For 7 crystals that contain lanthanum, the c-axis product of resistivity and mean free path and elastic constant C12 were calculated with PBEsol, using the unnamed plane-wave code, and are collected in the table that follows.

| crystal | c-axis product of resistivity and mean free path (×10⁻¹⁶ Ω m²) | C12 (GPa) |
|---|---|---|
| LiLaSi (P6_3/mmc) | 72.116 | 27.8 |
| LaI (NiAs type) | 43.041 | 28.2 |
| LaMg2Ge2 (P-3m1) | 15.779 | 39.2 |
| LaZnSi (P6_3/mmc) | 19.370 | 44.9 |
| La2CuAg (P4/mmm) | 14.954 | 51.5 |
| LaGa3Rh (I4mm) | 19.754 | 56.8 |
| La2CuPd (P4/mmm) | 10.827 | 58.0 |

On the whole, crystals with a higher elastic constant C12 have a smaller c-axis product of resistivity and mean free path. One exception is LaGa3Rh. Its elastic constant C12 of 56.8 GPa exceeds the 39.2 GPa of LaMg2Ge2, while its c-axis product of resistivity and mean free path, at 19.754 ×10⁻¹⁶ Ω m², is larger than that of LaMg2Ge2, at 15.779 ×10⁻¹⁶ Ω m². Among these crystals, La2CuPd has the highest elastic constant C12 and LiLaSi the lowest.